### Calculated elastic constant C44 and maximum zone-centre phonon frequency without LO shift of crystals that contain magnesium

For 11 crystals that contain magnesium, the table gives the elastic constant C44 and maximum zone-centre phonon frequency without LO shift, all calculated in SIESTA at the PBEsol level.

```
crystal                    C44 (GPa)  max. phonon at Γ, no LO shift (cm⁻¹)
Mg3Pd (Cu3Au type)                59                                338.64
MgZnSe2 (P4/mmm)                  39                                243.91
CaLiMg2 (P4/mmm)                  27                                321.19
Mg2Pb (antifluorite)              27                                227.50
Mg3BN3 (P4/mmm)                   23                               1740.55
Mg2GaCuSe4 (I-42m)                22                                310.02
Mg2TeSe (P-6m2)                   21                                339.98
MgTaO3 (cubic perovskite)         18                                655.80
MgGeBi2 (I-42d)                   16                                238.58
MgIn3 (Cu3Au type)                12                                180.25
MgCdHgSe3 (P3m1)                  10                                288.28
```

The maximum zone-centre phonon frequency without LO shift ranges from 180.25 cm⁻¹ for MgIn3 up to 1740.55 cm⁻¹ for Mg3BN3. Sorting by elastic constant C44 doesn't bring the maximum zone-centre phonon frequency without LO shift into any clear order here.